# Comparing lattice parameter b and volume per atom across crystals of space group C222 that contain oxygen

Here, 10 crystals of space group C222 that contain oxygen are listed with their lattice parameter b and volume per atom. Each value was computed with SevenNet-0+D3(BJ) in SevenNet.

```
crystal     b (Å)  volume per atom (Å³)
Ti2SiO6     9.332                 17.80
ZrHfSi2O8   9.873                 11.63
Zr2HfTiO8  10.477                 13.76
HfSn3O8    10.459                 14.01
Ge2SnO6     9.804                 18.37
ZrHfGe2O8  10.072                 12.65
TiSi2O6     9.449                 15.82
ZrSi2O6     9.988                 17.45
ZrHfTi2O8  10.169                 12.98
SiC2O6      8.124                  9.97
```

There is no obvious pattern linking the volume per atom to the lattice parameter b in these data. The table spans values of the volume per atom from 9.97 Å³ to 18.37 Å³. The top value is found for Ge2SnO6. The bottom value is found for SiC2O6. A mean volume per atom of 13.01 Å³ is found for the 5 crystals that contain hafnium. The remaining crystals give a mean of 15.88 Å³.

Some of these crystals exist only on paper. Calculations like ours cannot show whether all of them can be made.